What follows is a table of 6 crystals that contain scandium. The effective electron mass and band gap in it were calculated at the revPBE level with VASP.

```
crystal   structure  electron mass (mₑ)  band gap (eV)
Sc2AlN3      I4/mmm               0.232           0.36
YSc2AlN4     I4/mmm               0.272           0.46
YSc2GaN4     I4/mmm               0.325           0.60
YSc2InN4     I4/mmm               0.340           0.75
YScGa2O6         R3               0.383           3.26
ScGaO3          R32               0.421           3.58
```

If you sort these crystals by band gap, you get exactly the same order as when you sort them by effective electron mass, with no exceptions. The largest effective electron mass in the table belongs to ScGaO3 (0.421 mₑ). The smallest belongs to Sc2AlN3 (0.232 mₑ). The effective electron mass climbs step by step along YSc2AlN4 0.272 mₑ, YSc2GaN4 0.325 mₑ, YSc2InN4 0.340 mₑ, where only one element changes down a single group.